### Table of outward shift of the neighbours and density of states near the Fermi level for point defects in crystals that contain oxygen

Listed below are the calculated outward shift of the neighbours and density of states near the Fermi level of 7 point defects in crystals that contain oxygen. All values come from PBEsol calculations carried out in Quantum ESPRESSO.

| crystal | crystal structure | defect | mean outward shift of neighbours (Å) | DOS within 0.4 eV of the Fermi level (states/eV per atom) |
|---|---|---|---|---|
| HfWO5 | Pm | O vacancy (site 3 of 5), cell of 27 atoms | 0.26 | 0.17 |
| Ti2CO | R-3m | Ti vacancy, cell of 27 atoms | 0.08 | 0.34 |
| BaMoO3 | cubic perovskite | Mo vacancy, cell of 34 atoms | 0.20 | 0.34 |
| TiV3O8 | Cmmm | Ti-on-V antisite (site 1 of 2), cell of 24 atoms | 0.03 | 0.40 |
| Ba2LiOsO6 | Fm-3m | Li vacancy, cell of 39 atoms | 0.04 | 0.46 |
| PtRhO4 | Cmmm | Rh vacancy, cell of 23 atoms | 0.02 | 0.66 |
| Zr4Pd2O | Fd-3m | O vacancy, cell of 27 atoms | 0.04 | 1.04 |

In most cases, the crystals with a higher density of states near the Fermi level are those with a smaller outward shift of the neighbours. The tendency does not hold for every pair. For the O vacancy in Zr4Pd2O, the density of states near the Fermi level is higher than for the Ti-on-V antisite in TiV3O8 (1.04 states/eV per atom and 0.40 states/eV per atom), but the outward shift of the neighbours is larger (0.04 Å and 0.03 Å). The density of states near the Fermi level is highest for the O vacancy in Zr4Pd2O, at 1.04 states/eV per atom, and lowest for the O vacancy in HfWO5, at 0.17 states/eV per atom.